Each row gives mean nearest-neighbour distance and density of states near the Fermi level for one of 11 films that contain molybdenum. The values come from PBEsol calculations in VASP.

| crystal | crystal structure | film | mean nearest-neighbour distance (Å) | DOS within 0.2 eV of the Fermi level (states/eV per atom) |
|---|---|---|---|---|
| TaMoN2(11-20) | P3m1 | 6.1 Å | 1.954 | 0.38 |
| Al4RuMo(100) | Cmmm | 6.8 Å | 2.602 | 0.77 |
| WMo(010) | – | 9 Å, Mo at the surface | 2.655 | 0.81 |
| TiMoN(110) | I4_1md | 5.9 Å | 1.964 | 0.95 |
| FeMo(010) | Cmme | 6.3 Å | 2.524 | 0.97 |
| W3Mo(010) | P2_1/m | 6.7 Å | 2.669 | 0.87 |
| TiMo2(001) | Fmmm | 19.7 Å | 2.642 | 1.03 |
| Mo3PC2(10-10) | – | 8 Å, P at the surface | 2.171 | 0.66 |
| W2MoSi6(100) | C2/m | 15.6 Å | 2.562 | 0.34 |
| W5Mo(010) | Cmmm | 8.9 Å | 2.667 | 0.71 |
| Mo2N(11-20) | R-3m | 4.3 Å | 1.979 | 0.85 |

The highest density of states near the Fermi level is found for TiMo2(001), with 1.03 states/eV per atom. The lowest is found for W2MoSi6(100), with 0.34 states/eV per atom. In this table the mean nearest-neighbour distance and the density of states near the Fermi level show no clear relation. TaMoN2(11-20) and TiMoN(110) are close in mean nearest-neighbour distance (1.954 Å, 1.964 Å) but not in density of states near the Fermi level (0.38 states/eV per atom, 0.95 states/eV per atom).